# Results for aluminium-doped crystals: change in volume per atom and distance to the site's neighbours

This table collects calculated change in volume per atom and distance to the site's neighbours for 14 aluminium-doped crystals, obtained with SevenNet-l3i5 in SevenNet 0.13.0.

```
crystal      crystal structure                      defect  change in volume (%)  mean distance to neighbours (Å)
NbPbO3        cubic perovskite  Al-doped, cell of 40 atoms                 −0.40                             2.99
Ni4CuAuSn2                R-3m  Al-doped, cell of 32 atoms                  2.07                             2.93
ZnPd6Pb                 P4/mmm  Al-doped, cell of 32 atoms                 −1.94                             2.77
Ga2In2Sb3As                 Cm  Al-doped, cell of 32 atoms                  0.17                             2.68
MgZnSe2                   R-3m  Al-doped, cell of 28 atoms                 −0.26                             2.61
Ge3Sn                   Pmn2_1  Al-doped, cell of 32 atoms                 −1.32                             2.51
Ge2TeS                      Pm  Al-doped, cell of 32 atoms                 −1.62                             2.31
ZrSiC2                  P6_3mc  Al-doped, cell of 32 atoms                  0.66                             2.13
MgB2                    P6/mmm  Al-doped, cell of 24 atoms                  5.26                             2.04
Ni2SiO4                 spinel  Al-doped, cell of 28 atoms                 −0.64                             1.95
Na2TiMoO6                   R3  Al-doped, cell of 40 atoms                 −2.01                             1.93
Si3Sn3N8                    Pm  Al-doped, cell of 28 atoms                  0.61                             1.88
Si3Ge9N16                   P1  Al-doped, cell of 28 atoms                  0.54                             1.87
Li4GeS3O                Cmc2_1  Al-doped, cell of 36 atoms                 −0.19                             1.78
```

The largest change in volume per atom in the table belongs to Al-doped MgB2 (5.26 %), the smallest to Al-doped Na2TiMoO6 (−2.01 %). No clear tendency links the distance to the site's neighbours of these crystals to their change in volume per atom.